# Shear modulus, elastic constant C12 and mean nearest-neighbour distance computed for crystals of space group P3m1 that contain silicon

What follows are calculated shear modulus, elastic constant C12 and mean nearest-neighbour distance for 16 crystals of space group P3m1 that contain silicon. I did the calculations in UPET 0.3.1 at the PET-OMat-S level.

```
crystal      shear modulus (GPa)  C12 (GPa)  mean nearest-neighbour distance (Å)
NiPd2IrSi2                  43.9     171.05                                2.403
Pd2RuMo3Si3                 27.4     171.01                                2.502
SiC2                       198.8     132.77                                1.724
Al2Fe6Si3Sn                 89.0     118.77                                2.415
CoNiRuSi6                   39.6     118.09                                2.338
NiPdRuSi6                   24.1     118.09                                2.396
MgSiN2                      85.0      96.94                                1.795
TiCo6Si3Sn3                 74.9      95.30                                2.466
NbSi4C5                    106.8      90.33                                1.924
InSiCN                     106.3      82.81                                1.908
ZrSiGe2                     18.1      64.36                                2.485
HgSiPN                      32.4      52.58                                2.000
Si2Ge3C                     52.2      46.25                                2.176
Si2Ge                       56.2      38.77                                2.392
Si2Sn                       39.4      35.81                                2.487
Si2Pb                       28.3      30.97                                2.529
```

SiC2 comes out on top in shear modulus at 198.8 GPa, while ZrSiGe2 sits at the bottom with 18.1 GPa. I see a general trend: a higher shear modulus usually comes with a smaller mean nearest-neighbour distance. Compare Al2Fe6Si3Sn with HgSiPN. The shear modulus of Al2Fe6Si3Sn is 89.0 GPa, that of HgSiPN 32.4 GPa, but the mean nearest-neighbour distance of Al2Fe6Si3Sn, 2.415 Å, is larger than that of HgSiPN, 2.000 Å. Among the 4 crystals that contain carbon, the mean shear modulus is 116.0 GPa, compared with 46.5 GPa for the remaining ones. The series Si2Ge 56.2 GPa, Si2Sn 39.4 GPa, Si2Pb 28.3 GPa shows the shear modulus dropping steadily as the element moves down the group.